Each row gives band gap and volume per atom for one of 6 crystals that contain oxygen. The values come from TPSS calculations in VASP 6.6.1.

```
crystal    structure  band gap (eV)  volume per atom (Å³)
Ba2LaTaO6     P4/mmm            0.0                  16.8
La2CuO4       I4/mmm            0.0                  13.5
TaRuPb2O6     P4/mmm            0.0                  13.0
WSiO4        P-42_1m            0.2                   9.4
BiSbO4          Cmmm            1.0                  14.5
SiO2          C222_1            5.9                  16.1
```

In this table the volume per atom and the band gap show no clear relation.